### Crystals of space group I-4m2: mean nearest-neighbour distance and formation energy from calculation

For 16 crystals of space group I-4m2, the mean nearest-neighbour distance and formation energy were calculated with SevenNet-l3i5 in SevenNet 0.13.0, and the table gathers the results.

```
crystal,mean nearest-neighbour distance (Å),formation energy (eV/atom)
ZrHfO4,2.0817,-3.445
Hf2SiSnO8,1.8564,-2.746
HfTi2GeO8,1.8441,-2.547
HfGeO4,1.9506,-2.477
Zr2SiPbO8,1.9014,-2.436
Si2GeSnO8,1.7071,-1.927
Zr2HfTiN4,2.2240,-1.713
B7PN6,1.5823,-1.008
CdPbSeS,2.7824,-0.505
ZrAsN2Cl,2.1520,-0.387
Ti4AsC,2.1992,-0.386
Ga4InAs5,2.5171,-0.318
ZnHg2Te2Se,2.7148,-0.281
CdHg2Te2Se,2.8092,-0.277
AlCoCuIr,2.5784,-0.277
WMoC,2.1004,-0.047
```

B7PN6 has the smallest mean nearest-neighbour distance in the set, 1.5823 Å, while that of CdHg2Te2Se is the largest, at 2.8092 Å. A larger mean nearest-neighbour distance generally goes with a higher formation energy here, although individual crystals may not follow it. One pair that goes against it is CdPbSeS and WMoC. Although CdPbSeS has the larger mean nearest-neighbour distance, 2.7824 Å compared with 2.1004 Å, its formation energy of -0.505 eV/atom is lower than the -0.047 eV/atom of WMoC. ZrHfO4 and B7PN6 also go against the trend: ZrHfO4 has the larger mean nearest-neighbour distance, 2.0817 Å against 1.5823 Å, yet its formation energy is lower than that of B7PN6, -3.445 eV/atom against -1.008 eV/atom. A close match in mean nearest-neighbour distance does not guarantee one in formation energy. ZrHfO4 (2.0817 Å) and WMoC (2.1004 Å) show this, with formation energies of -3.445 eV/atom and -0.047 eV/atom.